### Computed substitution energy, distance to the site's neighbours and change in volume per atom for tin-doped crystals that contain phosphorus

Calculations with PET-OMat-S, run in UPET, supply the substitution energy, distance to the site's neighbours and change in volume per atom of the 12 tin-doped crystals that contain phosphorus in the table.

```
crystal,crystal structure,defect,substitution energy (eV),mean distance to neighbours (Å),change in volume (%)
Sc2BiP,P6_3/mmc,"Sn-doped, cell of 32 atoms",0.022,3.0808,-0.45
Al3Sb2P,Imm2,"Sn-doped, cell of 30 atoms",0.925,2.7688,1.67
AlGaSbP,R3m,"Sn-doped, cell of 28 atoms",0.794,2.7184,1.90
Al3GaSb2AsP,Pm,"Sn-doped, cell of 32 atoms",1.027,2.6420,0.19
Al3In5As4P4,Cm,"Sn-doped, cell of 32 atoms",0.478,2.6189,0.24
Al2In3P5,R3m,"Sn-doped, cell of 30 atoms",1.323,2.6069,1.86
Al3CuP2Se2,P-4m2,"Sn-doped, cell of 32 atoms",2.674,2.5804,2.64
Al3AsP2,Imm2,"Sn-doped, cell of 30 atoms",1.364,2.5776,1.33
Ga2In5P7,Imm2,"Sn-doped, cell of 28 atoms",0.662,2.5713,0.45
AlInP2,R3m,"Sn-doped, cell of 28 atoms",0.567,2.5278,-0.17
Al3AsPN,Imm2,"Sn-doped, cell of 30 atoms",1.467,2.5253,1.70
InBP2,P-4m2,"Sn-doped, cell of 32 atoms",0.575,2.5244,0.19
```

As a rule, the crystals with the higher substitution energy also show the larger change in volume per atom. Sn-doped Al3AsP2 and Sn-doped AlGaSbP run against this trend: Sn-doped Al3AsP2 has the higher substitution energy (1.364 eV against 0.794 eV), yet its change in volume per atom is smaller, 1.33 % against 1.90 %. A further exception involves Sn-doped Al3GaSb2AsP and Sn-doped Ga2In5P7. The substitution energy of Sn-doped Al3GaSb2AsP is higher than that of Sn-doped Ga2In5P7 (1.027 eV versus 0.662 eV), but the change in volume per atom of Sn-doped Al3GaSb2AsP, at 0.19 %, is smaller than the 0.45 % of Sn-doped Ga2In5P7. Of all entries, Sn-doped Al3CuP2Se2 shows the highest substitution energy (2.674 eV), while Sn-doped Sc2BiP shows the lowest (0.022 eV).

Each defect is neutral, and its energy counts atoms as exchanged with the pure elements.